The following table gives the calculated ionisation energy and minimum direct gap of 6 sheets that contain tellurium. The calculations were carried out with optB86b-vdW in VASP. The geometries had been obtained in advance by relaxation with r2SCAN+D3(BJ).

| crystal | form | ionisation energy (eV) | minimum direct gap (eV) |
|---|---|---|---|
| Sn4TeSe4S3 | single layer | 6.098 | 0.73 |
| GaTe | single layer | 5.439 | 1.87 |
| BiSbTe3 | single layer | 5.283 | 1.03 |
| TiGeTe6 | 2 layers | 4.899 | 0.36 |
| As2Te3 | 2 layers | 4.865 | 0.65 |
| AsPTe3 | 3 layers | 4.619 | 0.56 |

- A tendency is seen for the minimum direct gap to increase with the ionisation energy: crystals with a higher ionisation energy mostly show a larger minimum direct gap.
- Comparison of Sn4TeSe4S3 with GaTe shows a departure from this pattern. The ionisation energy of Sn4TeSe4S3 is higher (6.098 eV compared with 5.439 eV), whereas its minimum direct gap is smaller (0.73 eV compared with 1.87 eV).
- At one end of the range lies GaTe, with a minimum direct gap of 1.87 eV, and at the other end lies TiGeTe6, with a minimum direct gap of 0.36 eV.